## Density of states near the Fermi level and maximum atomic spin moment in a set of point defects in crystals that contain boron

This section reports calculated density of states near the Fermi level and maximum atomic spin moment for 6 point defects in crystals that contain boron. All values come from r2SCAN calculations carried out in the unnamed code.

| crystal | crystal structure | defect | DOS within 0.4 eV of the Fermi level (states/eV per atom) | max. spin moment of an atom (μB) |
|---|---|---|---|---|
| ThWB4 | Cmmm | Mn-doped, cell of 24 atoms | 0.26 | 3.146 |
| MnB2 | P6/mmm | S-doped, cell of 24 atoms | 0.33 | 3.293 |
| Ta2VB6 | R-3m | Fe-doped, cell of 36 atoms | 0.33 | 3.044 |
| Fe6Ge2B | P-62m | Sb-doped, cell of 27 atoms | 0.46 | 2.565 |
| Co9Ge4B2 | I-42m | Co interstitial, cell of 31 atoms | 0.52 | 1.168 |
| Co2B | I4/mcm | Zn-doped, cell of 24 atoms | 0.66 | 1.521 |

At 0.66 states/eV per atom, the density of states near the Fermi level of Zn-doped Co2B exceeds that of every other entry, and at 0.26 states/eV per atom, the density of states near the Fermi level of Mn-doped ThWB4 is below all the rest. Crystals with a larger maximum atomic spin moment tend, on the whole, to have a lower density of states near the Fermi level. An exception is S-doped MnB2 compared with Mn-doped ThWB4: although the maximum atomic spin moment of S-doped MnB2 is larger (3.293 μB against 3.146 μB), its density of states near the Fermi level is higher (0.33 states/eV per atom against 0.26 states/eV per atom).